Table of densities of states near the Fermi level for crystals that contain copper

The densities of states near the Fermi level of 6 crystals that contain copper were obtained from r2SCAN calculations run in VASP, and the results are tabulated here. Before these calculations, all structures had been relaxed with PBEsol. The mean atomic mass was taken from the formula and was not calculated.

| crystal | mean atomic mass (u) | DOS within 0.2 eV of the Fermi level (states/eV per atom) |
|---|---|---|
| Ti3Ta2CuPt4 (P4mm) | 135 | 0.89 |
| Cu3SbTe4 (P-43m) | 103 | 0.51 |
| In3Cu (P6_3/mmc) | 102 | 0.37 |
| CuIrGe2 (Pnnm) | 100 | 0.33 |
| Al2CuPt (P2_1) | 78 | 0.24 |
| InCuSO (R3m) | 57 | 0.21 |

No crystal in the table had a density of states near the Fermi level above that of Ti3Ta2CuPt4, which was 0.89 states/eV per atom, or below that of InCuSO, which was 0.21 states/eV per atom. When the table was sorted by density of states near the Fermi level, the mean atomic masses were found in exactly the same order.